**A survey of longitudinal speed of sound, band gap, shear modulus and Fermi velocity in crystals that contain indium**

Using VASP with PBEsol, the longitudinal speed of sound, band gap, shear modulus and Fermi velocity were calculated for 8 crystals that contain indium, and the results are gathered in the table.

| crystal | structure | longitudinal speed of sound (km/s) | band gap (eV) | shear modulus (GPa) | mean Fermi velocity (×10⁵ m/s) |
|---|---|---|---|---|---|
| ZrZn2In | P4/mmm | 4.92 | 0.000 | 64.9 | 6.1 |
| InP | WC type | 4.34 | 0.000 | 25.9 | 8.7 |
| ScInPd2 | Heusler | 4.61 | 0.000 | 42.2 | 6.5 |
| LiIn2Pt | Heusler | 3.75 | 0.000 | 35.3 | 10.8 |
| In3Pb | Cmmm | 2.51 | 0.000 | 6.4 | 11.1 |
| In2Au | CdI2 type | 2.62 | 0.000 | 13.7 | 11.2 |
| GaInBi2 | P-4m2 | 2.89 | 0.000 | 16.0 | 6.3 |
| LuGaIn2 | P4/mmm | 3.47 | 0.000 | 31.6 | 7.4 |

Of all entries, ZrZn2In shows the highest shear modulus, 64.9 GPa, and In3Pb the lowest, 6.4 GPa. The shear modulus and the longitudinal speed of sound tend to rise together, with a higher shear modulus generally accompanied by a higher longitudinal speed of sound. Not every crystal follows this pattern. Compare LiIn2Pt and InP, whose shear modulus values are 35.3 GPa and 25.9 GPa, respectively. Although the shear modulus of LiIn2Pt is higher, its longitudinal speed of sound (3.75 km/s) is lower than that of InP (4.34 km/s).